Films with (0001) faces compared by work function and density of states near the Fermi level

Below are 11 films with (0001) faces with their work function and density of states near the Fermi level, as calculated using SIESTA with LDA. All geometries come from an earlier relaxation with PBEsol.

```
crystal,crystal structure,film,work function (eV),DOS within 0.2 eV of the Fermi level (states/eV per atom)
MgAl2(0001),CdI2 type,21.5 Å,3.98,0.42
TaAlSi(0001),–,"9 Å, Al at the surface",4.12,0.55
NbSi2(0001),P6_222,10.9 Å,4.13,0.77
TaSi2(0001),P6_222,6.6 Å,4.29,0.81
IrRu(0001),–,"9 Å, Ir at the surface",5.56,0.92
TiW2(0001),CdI2 type,8.2 Å,3.81,0.92
VSi2(0001),P6_222,8.4 Å,4.21,0.95
VGe2(0001),P6_222,6.6 Å,4.37,1.01
Ru3W(0001),P6_3/mmc,6.5 Å,4.92,1.07
CoRu(0001),–,"9 Å, Co at the surface",4.70,1.37
Mn3Sn(0001),P6_3/mmc,6.4 Å,4.55,1.55
```

At the top of the density of states near the Fermi level range sits Mn3Sn(0001) with 1.55 states/eV per atom. At the bottom is MgAl2(0001) with 0.42 states/eV per atom. By and large, work function increases along with density of states near the Fermi level across these crystals. One exception: Mn3Sn(0001) has the higher density of states near the Fermi level (1.55 states/eV per atom against 0.92 states/eV per atom for IrRu(0001)), yet its work function (4.55 eV) is smaller than that of IrRu(0001) (5.56 eV).